**Crystals that contain indium: mean nearest-neighbour distance, shear modulus and formation energy**

The table below lists the mean nearest-neighbour distance, shear modulus and formation energy of 14 crystals that contain indium, all calculated with PET-MAD-S 1.6 in UPET 0.3.1.

| crystal | structure | mean nearest-neighbour distance (Å) | shear modulus (GPa) | formation energy (eV/atom) |
|---|---|---|---|---|
| Y6AlInN8 | C2/m | 2.330 | 93.4 | −1.603 |
| Y2InN3 | Immm | 2.386 | 98.1 | −1.327 |
| ScInTe2 | R-3m | 3.049 | 24.8 | −1.021 |
| AlInCu2SeS3 | P1 | 2.322 | 26.7 | −0.778 |
| Al2GaIn3N6 | Cm | 1.966 | 85.5 | −0.695 |
| Ga2In2SeS3 | Pm | 2.447 | 21.1 | −0.669 |
| In2Ag2SeS3 | C2 | 2.509 | 11.0 | −0.575 |
| AlGa3In2N6 | P3m1 | 1.959 | 84.5 | −0.573 |
| SrIn2 | P6/mmm | 3.088 | 26.1 | −0.570 |
| MgZrInRu | P4mm | 2.824 | 46.2 | −0.367 |
| La4MgIn3Ag8 | Pm-3m | 3.110 | 7.8 | −0.358 |
| In2Au | antifluorite | 2.847 | 15.2 | −0.288 |
| GaIn3Sb2As2 | Fmm2 | 2.601 | 24.9 | −0.284 |
| In8SbAs4PN2 | P1 | 2.406 | 26.0 | −0.126 |

Where the mean nearest-neighbour distance is larger, the shear modulus is mostly lower, though not in every case. It does not hold for SrIn2 against In2Ag2SeS3: mean nearest-neighbour distance 3.088 Å against 2.509 Å, but shear modulus 26.1 GPa against 11.0 GPa, so the shear modulus of SrIn2 is higher. Y2InN3 and AlGa3In2N6 also break the pattern. Although Y2InN3 has a larger mean nearest-neighbour distance than AlGa3In2N6 (2.386 Å and 1.959 Å respectively), its shear modulus is higher: 98.1 GPa, compared with 84.5 GPa. Averaged over the 5 crystals that contain nitrogen, the shear modulus is 77.5 GPa. For the remainder the average is 22.6 GPa. It should be kept in mind that calculations of this sort leave open whether all these crystals can be made, and that some are only hypothetical.